The table lists the band gaps of 7 crystals with the zinc-blende structure, calculated with LDA in VASP 6.6.1. The structures had been relaxed beforehand with a different method, PBE. The mean atomic mass is not a calculated result. It follows from the formula.

| crystal | mean atomic mass (u) | band gap (eV) |
|---|---|---|
| AlN | 20 | 3.212 |
| GaN | 42 | 1.559 |
| GaP | 50 | 1.372 |
| NbN | 53 | 0.000 |
| MgTe | 76 | 2.140 |
| GeSn | 96 | 0.000 |
| GaSb | 96 | 0.000 |

As a tendency, the band gap is smaller where the mean atomic mass is higher. Compare MgTe and GaP: MgTe has the higher mean atomic mass (76 u, 50 u), but the larger band gap (2.140 eV, 1.372 eV).